### Maximum atomic spin moment, lattice parameter a and density of crystals of space group I-42m

The values in this table were calculated, not taken from elsewhere: maximum atomic spin moment, lattice parameter a and density for 13 crystals of space group I-42m, from PBEsol runs in the unnamed code.

| crystal | max. spin moment of an atom (μB) | a (Å) | density (g/cm³) |
|---|---|---|---|
| SrRu2PbO6 | 0.79 | 5.4951 | 8.22 |
| AlFe6AsN2 | 1.38 | 5.1261 | 7.69 |
| AlFe6PN2 | 1.38 | 5.0755 | 7.15 |
| La4MnFe3Si4 | 1.43 | 5.7245 | 6.38 |
| La4Mn3FeSi4 | 1.64 | 5.7525 | 6.28 |
| SrCaRu2O6 | 0.82 | 5.4198 | 6.12 |
| FeCu2SnSe4 | 2.89 | 5.6681 | 5.77 |
| LaAl2FeO6 | 3.70 | 5.2101 | 5.73 |
| FeCu2GeSe4 | 2.91 | 5.5390 | 5.65 |
| Mn2GaAgTe4 | 4.29 | 6.2557 | 5.55 |
| TiFeCu2Se4 | 2.94 | 5.5159 | 5.40 |
| Mn2AlAgO4 | 4.08 | 4.8750 | 5.06 |
| MnCu2SnS4 | 3.77 | 5.4155 | 4.55 |

There was a general tendency for a larger maximum atomic spin moment to go with a lower density. This did not hold for La4MnFe3Si4 compared with SrCaRu2O6. With a larger maximum atomic spin moment of 1.43 μB against 0.82 μB, La4MnFe3Si4 still had a higher density, 6.38 g/cm³ against 6.12 g/cm³. The smallest maximum atomic spin moment belonged to SrRu2PbO6 (0.79 μB) and the largest maximum atomic spin moment to Mn2GaAgTe4 (4.29 μB).